Below are the formation energy and lattice parameter a of 8 crystals of space group Pm-3n, each calculated with r2SCAN+SOC using the unnamed code.

| crystal | formation energy (eV/atom) | a (Å) |
|---|---|---|
| GaRe3 | 0.2662 | 4.8884 |
| GaMo3 | −0.1876 | 4.9396 |
| RhMo3 | 0.0132 | 4.9553 |
| IrMo3 | −0.1033 | 4.9684 |
| Ti3Cu | −0.0600 | 4.9707 |
| Ti3Ir | −0.6273 | 4.9932 |
| Ti3Pd | −0.3505 | 5.0399 |
| Nb3Ga | −0.2417 | 5.1636 |

Crystals with a higher formation energy mostly have a smaller lattice parameter a, though not in every case. Ti3Cu and GaMo3 do not fit the tendency. With −0.0600 eV/atom against −0.1876 eV/atom, Ti3Cu has the higher formation energy, while its lattice parameter a of 4.9707 Å is larger than the 4.9396 Å of GaMo3.